**Crystals of space group P-6m2 that contain oxygen: calculated shear modulus and Poisson's ratio**

The table lists the shear modulus and Poisson's ratio of 12 crystals of space group P-6m2 that contain oxygen, as calculated with MACE-MPA-0 in MACE 0.3.16.

| crystal | shear modulus (GPa) | Poisson's ratio |
|---|---|---|
| ScTlCu2O4 | 27.45 | 0.3891 |
| In2CuGeO6 | 36.64 | 0.3853 |
| La2FeBiO6 | 39.63 | 0.3521 |
| LiInO2 | 39.93 | 0.3479 |
| Y4P2O3 | 36.49 | 0.3443 |
| ZnIn2GeO6 | 40.01 | 0.3426 |
| Sc2InCuO4 | 52.99 | 0.3230 |
| CsCa4AsO3 | 15.10 | 0.3128 |
| ScAlIn2O6 | 68.87 | 0.3112 |
| LaYSc2O6 | 61.60 | 0.3095 |
| Al2CuAgO4 | 72.21 | 0.3081 |
| Lu2ScAlO6 | 75.39 | 0.2984 |

On the whole, a higher Poisson's ratio goes together with a lower shear modulus in this table. An exception is found in La2FeBiO6 and CsCa4AsO3: although the Poisson's ratio of La2FeBiO6 is higher (0.3521 against 0.3128), its shear modulus is higher than that of CsCa4AsO3 (39.63 GPa against 15.10 GPa). Among these crystals, the shear modulus of Lu2ScAlO6 is the highest, at 75.39 GPa. That of CsCa4AsO3 is the lowest, at 15.10 GPa.

Not all of the crystals considered here are necessarily accessible, since calculations of this kind do not decide that, and some exist only on paper.